Let me start with what is in the table: 10 point defects in crystals that contain tin and their maximum shift of a host atom and density of states near the Fermi level, each value from an unnamed-code calculation with r2SCAN+D3(BJ).

\begin{tabular}{lrrrr}
\hline
crystal & crystal structure & defect & max. shift of a host atom (Å) & DOS within 0.4 eV of the Fermi level (states/eV per atom) \\
\hline
HfNb2SnS8 & P3m1 & Nb interstitial, cell of 49 atoms & 2.9 & 0.35 \\
SiGeSn & P3m1 & Ge vacancy (next to 4 Si), cell of 23 atoms & 2.1 & 0.18 \\
Ge2Sn3 & R-3m & Sn vacancy (next to 4 Sn), cell of 29 atoms & 0.6 & 0.23 \\
CdSn5O6 & Pmm2 & O vacancy (site 4 of 4), cell of 23 atoms & 0.5 & 0.11 \\
TiPt2SnSe8 & P3m1 & Se vacancy (site 1 of 8), cell of 35 atoms & 0.4 & 0.28 \\
SiGe2SnSe4S4 & Pm & Sn-on-S antisite (next to 2 Ge and 1 Si), cell of 24 atoms & 0.4 & 0.21 \\
SnO & P4/nmm & Sn vacancy, +1.2\% biaxial strain in the (001) plane, cell of 31 atoms & 0.2 & 0.12 \\
Hf3SnSe8 & P-3m1 & Hf vacancy, cell of 35 atoms & 0.1 & 0.41 \\
Nb2Sn2SeS7 & P3m1 & S-on-Sn antisite (site 2 of 2), cell of 36 atoms & 0.1 & 0.33 \\
Ta2Sn3Se10 & C2/m & Se-on-Sn antisite (site 2 of 2), cell of 30 atoms & 0.1 & 0.23 \\
\hline
\end{tabular}

The 5 crystals that contain selenium have a mean maximum shift of a host atom of 0.2 Å, and the rest a mean of 1.3 Å. Sorting these crystals by maximum shift of a host atom tells us nothing clear about their density of states near the Fermi level.